Values of mean nearest-neighbour distance and energy above the bulk are given for 9 sheets that contain iodine. They were obtained from PBE+D3(BJ) calculations run in the unnamed code.

\begin{tabular}{lrrr}
\hline
crystal & form & mean nearest-neighbour distance (Å) & energy above the bulk (J/m²) \\
\hline
CaCdI4 & 3 layers & 3.0375 & 0.22 \\
Y2GeI2 & single layer & 2.9810 & 0.26 \\
CrI3 & single layer & 2.7151 & 0.27 \\
AlPd5I2 & 2 layers & 2.6957 & 0.60 \\
Ni2CuI6 & 2 layers & 2.6939 & 0.30 \\
Hg2AsI & 3 layers & 2.6925 & 0.32 \\
KYI2F2 & 2 layers & 2.6372 & 0.80 \\
WPI & 3 layers & 2.5578 & 1.43 \\
NbI2O & 2 layers & 2.3437 & 0.30 \\
\hline
\end{tabular}

The table shows a broad inverse relation between energy above the bulk and mean nearest-neighbour distance: a higher energy above the bulk usually accompanies a smaller mean nearest-neighbour distance. An exception is AlPd5I2: its energy above the bulk is higher than that of NbI2O (0.60 J/m² against 0.30 J/m²), yet its mean nearest-neighbour distance is larger (2.6957 Å against 2.3437 Å). WPI has the highest energy above the bulk in the table, 1.43 J/m². The lowest is that of CaCdI4, 0.22 J/m².